This table contains calculated values of maximum atomic spin moment and maximum gap near the Fermi level for 13 point defects in crystals that contain oxygen. The calculations used r2SCANh and were carried out in the unnamed plane-wave code. Prior to these calculations, all structures were relaxed with PBE.

\begin{tabular}{lrrrr}
\hline
crystal & crystal structure & defect & max. spin moment of an atom (μB) & max. gap near the Fermi level (eV) \\
\hline
Sc2TaNbO8 & P2 & Cu interstitial, cell of 25 atoms & 0.204 & 1.866 \\
BaTiO3 & P4mm & Ba vacancy, cell of 39 atoms & 0.163 & 2.296 \\
WMoO6 & P4mm & N-doped, cell of 32 atoms & 0.544 & 0.474 \\
MgZnO2 & P-4m2 & Cu-doped, cell of 32 atoms & 0.648 & 1.653 \\
TiO2 & Fd-3m & Ti vacancy, cell of 23 atoms & 0.801 & 3.158 \\
Sc2O3 & R-3c & N-doped, cell of 40 atoms & 0.674 & 2.486 \\
NaNbO3 & R3c & F-doped, cell of 30 atoms & 0.152 & 2.683 \\
Mg2SiO4 & spinel & Cu-doped, cell of 56 atoms & 0.665 & 3.962 \\
Al2O3 & C2/m & 8.33\% Ge & 0.180 & 2.802 \\
Li2MgMn3O8 & R-3m & Li-on-Mn antisite, cell of 28 atoms & 2.643 & 1.128 \\
ZrHfTi2O8 & I-4 & Ti vacancy (site 1 of 2), cell of 23 atoms & 0.750 & 2.142 \\
BaSr2MgGe2O8 & P-3m1 & N-doped, cell of 28 atoms & 0.636 & 3.272 \\
La2Ti2O7 & Fd-3m & Ce-doped, cell of 44 atoms & 0.909 & 2.786 \\
\hline
\end{tabular}

Maximum atomic spin moment and maximum gap near the Fermi level do not follow each other in any evident way here. Of all entries, the Li-on-Mn antisite in Li2MgMn3O8 has the largest maximum atomic spin moment, 2.643 μB, and F-doped NaNbO3 the smallest, 0.152 μB. Cu-doped MgZnO2 and N-doped BaSr2MgGe2O8 have nearly the same maximum atomic spin moment (0.648 μB and 0.636 μB) but clearly different maximum gaps near the Fermi level (1.653 eV and 3.272 eV).